Listed below are 11 point defects in crystals that contain phosphorus together with their change in volume per atom, substitution energy and distance to the site's neighbours. These quantities were computed with SevenNet-0, and the calculations were run in SevenNet.

| crystal | crystal structure | defect | change in volume (%) | substitution energy (eV) | mean distance to neighbours (Å) |
|---|---|---|---|---|---|
| Ca2ZnP2 | I4/mmm | Ag-doped, cell of 25 atoms | -1.965 | 3.1 | 2.79 |
| Ga3SbAsP | P3m1 | Se-doped, cell of 24 atoms | -1.730 | -1.1 | 2.55 |
| K4HgP2 | R-3m | Ba-doped, cell of 28 atoms | -0.526 | -1.0 | 3.70 |
| GdPd2P2 | I4/mmm | Pt-doped, cell of 25 atoms | 0.246 | 0.2 | 2.47 |
| SrPt3P | P4/nmm | Al-doped, cell of 30 atoms | 0.324 | -0.9 | 2.58 |
| Ga2InP3 | P3m1 | Ge-doped, cell of 24 atoms | 0.449 | 0.8 | 2.44 |
| AlP | zinc blende | Hg-doped, cell of 54 atoms | 0.886 | 1.8 | 2.53 |
| SrCdPI | Pmm2 | Hg-doped, cell of 32 atoms | 1.094 | 0.1 | 2.42 |
| MgPt5P | P4/mmm | Cl-doped, cell of 28 atoms | 1.377 | 4.9 | 2.59 |
| ScP | rock salt | Y-doped, cell of 32 atoms | 1.530 | -0.1 | 2.73 |
| In3AsP2 | I-4m2 | Te-doped, cell of 30 atoms | 1.893 | 0.1 | 2.88 |

Among the crystals in the table, Te-doped In3AsP2 has the largest change in volume per atom, at 1.893 %, and Ag-doped Ca2ZnP2 has the smallest change in volume per atom, at -1.965 %. Within this table, the change in volume per atom and the substitution energy show no clear relation to each other.